# Zinc-doped crystals: substitution energy and change in volume per atom

In the following table I have gathered the substitution energy and change in volume per atom of 8 zinc-doped crystals, which were obtained from PET-OMat-S calculations carried out in UPET.

| crystal | crystal structure | defect | substitution energy (eV) | change in volume (%) |
|---|---|---|---|---|
| TiNbAl6 | C2/m | Zn-doped, cell of 24 atoms | 0.357 | -0.157 |
| AlGa3As3P | Cm | Zn-doped, cell of 32 atoms | 0.776 | -0.139 |
| Cr2AlC | P6_3/mmc | Zn-doped, cell of 32 atoms | 0.575 | -0.018 |
| Al3AsP2 | Imm2 | Zn-doped, cell of 30 atoms | 1.105 | 0.161 |
| Pt2Si | I4/mmm | Zn-doped, cell of 24 atoms | 1.372 | 0.246 |
| CoSi | P2_13 | Zn-doped, cell of 32 atoms | 1.017 | 0.765 |
| Li2Ta2PbO7 | I4/mmm | Zn-doped, cell of 24 atoms | 2.683 | 1.011 |
| AlInO3 | R3c | Zn-doped, cell of 40 atoms | 4.830 | 2.796 |

There is a tendency in the table for a larger change in volume per atom to go together with a higher substitution energy, even if not every crystal fits it. One exception can be seen when comparing Zn-doped Cr2AlC with Zn-doped AlGa3As3P. Although Zn-doped Cr2AlC has the larger change in volume per atom (-0.018 % against -0.139 %), its substitution energy of 0.575 eV is lower than that of Zn-doped AlGa3As3P, which is 0.776 eV. The two ends of the range of change in volume per atom are Zn-doped AlInO3, with the largest change in volume per atom of 2.796 %, and Zn-doped TiNbAl6, with the smallest change in volume per atom of -0.157 %. Here the defects are neutral, with energies calculated for the exchange of atoms with the pure elements.